Crystals of two elements compared by mean nearest-neighbour distance and density

This table gives calculated mean nearest-neighbour distance and density of 9 crystals of two elements. The calculations were done with PET-OMat-S in UPET 0.3.1.

| crystal | structure | mean nearest-neighbour distance (Å) | density (g/cm³) |
|---|---|---|---|
| LaSe | rock salt | 3.05 | 6.363 |
| Ag3Pd | Cu3Au type | 2.89 | 10.440 |
| Cu2Sn3 | P6_3/mmc | 2.67 | 7.582 |
| NaP | P4/mmm | 2.81 | 2.555 |
| V2O3 | Ia-3 | 2.02 | 4.535 |
| WB2 | P6_3/mmc | 1.94 | 12.314 |
| PtIr3 | Cu3Au type | 2.75 | 21.701 |
| V3Pt | Pm-3n | 2.48 | 10.376 |
| Si5C | C2/m | 2.09 | 2.543 |

The mean nearest-neighbour distance ranges from 1.94 Å for WB2 to 3.05 Å for LaSe. The table shows no clear relation between mean nearest-neighbour distance and density.